### Calculated mean nearest-neighbour distance and work function of films that contain barium

Below are 13 films that contain barium with their mean nearest-neighbour distance and work function. All values were calculated with PBE using VASP.

\begin{tabular}{lrrrr}
\hline
crystal & crystal structure & film & mean nearest-neighbour distance (Å) & work function (eV) \\
\hline
Ba4Al2BiSb(010) & – & 10 Å, Bi at the surface & 3.17 & 2.89 \\
BaSrMg2(010) & Cm & 6.1 Å & 3.31 & 2.71 \\
Ba4Al2SbP(010) & – & 10 Å, P at the surface & 3.04 & 2.67 \\
BaCoCuAs2(100) & I-4m2 & 4.1 Å & 2.47 & 4.26 \\
BaMn2P2(101) & I4/mmm & 10.9 Å & 2.45 & 3.83 \\
BaNi2As2(001) & C2/m & 4.0 Å & 2.46 & 4.30 \\
Ba2Ta2TeS5(10-10) & – & 12 Å, Te at the surface & 2.68 & 3.50 \\
BaMnCoAs2(100) & I-4m2 & 4.0 Å & 2.53 & 3.95 \\
BaSr2LaMg4(010) & – & 8 Å, La at the surface & 3.35 & 2.51 \\
BaRu2As2(101) & I4/mmm & 7.9 Å & 2.62 & 4.12 \\
BaSr2Si3(100) & – & 8 Å, Sr at the surface & 2.88 & 3.37 \\
BaTaS3(10-10) & – & 12 Å, S at the surface & 2.63 & 3.05 \\
Ba2Ta2S5O(10-10) & – & 12 Å, O at the surface & 2.50 & 2.53 \\
\hline
\end{tabular}

As a rule, a larger mean nearest-neighbour distance goes with a smaller work function, though not in every case. Compare BaSr2Si3(100) with Ba2Ta2S5O(10-10): mean nearest-neighbour distance 2.88 Å against 2.50 Å, work function 3.37 eV against 2.53 eV. The mean nearest-neighbour distance of BaSr2Si3(100) is larger, yet its work function is larger. Mean nearest-neighbour distance ranges from 2.45 Å for BaMn2P2(101) to 3.35 Å for BaSr2LaMg4(010). The mean nearest-neighbour distance hardly separates BaMnCoAs2(100) (2.53 Å) from Ba2Ta2S5O(10-10) (2.50 Å). Their work function does: 3.95 eV against 2.53 eV.